**Crystals of space group Amm2 that contain sulfur: volume per atom and formation energy**

The table holds calculated volume per atom and formation energy of 15 crystals of space group Amm2 that contain sulfur. Method: PET-OMat-S. Program: UPET 0.3.1. The column for mean atomic mass is not a result of the calculations. It is taken from the formula.

```
crystal       volume per atom (Å³)  formation energy (eV/atom)  mean atomic mass (u)
Fe8Te6SeS                   22.135                     −0.1288                    83
Hg4TeSeS2                   30.346                     −0.1316                   134
Hg4SeS3                     27.917                     −0.1366                   122
Ga2In6Te7S                  31.774                     −0.3200                   110
Cd3CoSe2S2                  25.750                     −0.4421                    77
Cd3NiS4                     23.548                     −0.4504                    66
Sn2Pb4TeSeS4                29.417                     −0.4511                   117
Cd3PbS4                     28.495                     −0.5403                    84
Cd4TeS3                     28.556                     −0.5660                    84
MnCd3S4                     25.036                     −0.6236                    65
Na2LiS3                     21.050                     −0.8309                    25
NaLi2S3                     19.393                     −0.8607                    22
NaLi5S6                     17.897                     −0.8889                    21
Mg4GaInAg2S8                23.328                     −0.9499                    47
Hf3P2Se2S                   20.501                     −0.9648                    98
```

The volume per atom is largest for Ga2In6Te7S (31.774 Å³) and smallest for NaLi5S6 (17.897 Å³). A larger volume per atom mostly goes with a higher mean atomic mass.

MnCd3S4 and Hf3P2Se2S break the trend. The volume per atom is larger for MnCd3S4 (25.036 Å³) than for Hf3P2Se2S (20.501 Å³). The mean atomic mass is lower for MnCd3S4 (65 u) than for Hf3P2Se2S (98 u). Of the crystals in the table, 3 contain sodium. Mean volume per atom of this group: 19.447 Å³. Mean volume per atom of the others: 26.400 Å³.